## Work function, density of states near the Fermi level and mean nearest-neighbour distance calculated for films that contain cobalt

The following table gathers 11 films that contain cobalt. For each of them, the work function, density of states near the Fermi level and mean nearest-neighbour distance were obtained by calculation with PBEsol in VASP 6.6.1.

```
crystal          crystal structure                     film  work function (eV)  DOS within 0.2 eV of the Fermi level (states/eV per atom)  mean nearest-neighbour distance (Å)
Al2Co(001)                  I4/mmm                   12.4 Å                 3.2                                                       0.79                                2.475
Ti5Co2Ni3(010)                   –  10 Å, Co at the surface                 4.3                                                       1.09                                2.404
AlCo(10-10)                   R-3m                    4.6 Å                 4.4                                                       0.76                                2.353
Ta2Co(101)                  I4/mcm                    9.5 Å                 4.4                                                       1.05                                2.489
InCo(110)                CsCl type                    4.3 Å                 4.4                                                       1.71                                2.632
CoPd(11-20)                   R-3m                    6.6 Å                 4.6                                                       1.27                                2.468
Co3W2Si10(110)                   –   10 Å, W at the surface                 4.9                                                       0.49                                2.304
Fe2Co3W(010)                     –   12 Å, W at the surface                 4.9                                                       1.21                                2.406
Al4Co2NiPt(110)             P4/mmm                    8.0 Å                 5.0                                                       0.67                                2.446
CoSi2(110)                       –   8 Å, Si at the surface                 5.0                                                       0.64                                2.289
CoB(010)                         –   11 Å, B at the surface                 5.2                                                       0.53                                1.949
```

Of all the crystals in the table, InCo(110) has the largest mean nearest-neighbour distance, 2.632 Å, and CoB(010) the smallest, 1.949 Å. A larger mean nearest-neighbour distance mostly goes together with a higher density of states near the Fermi level in this table, although some crystals depart from this. Exceptions exist, and Al2Co(001) and Fe2Co3W(010) provide one. Although Al2Co(001) has the larger mean nearest-neighbour distance of the two, 2.475 Å against 2.406 Å, its density of states near the Fermi level of 0.79 states/eV per atom is lower than that of Fe2Co3W(010), 1.21 states/eV per atom.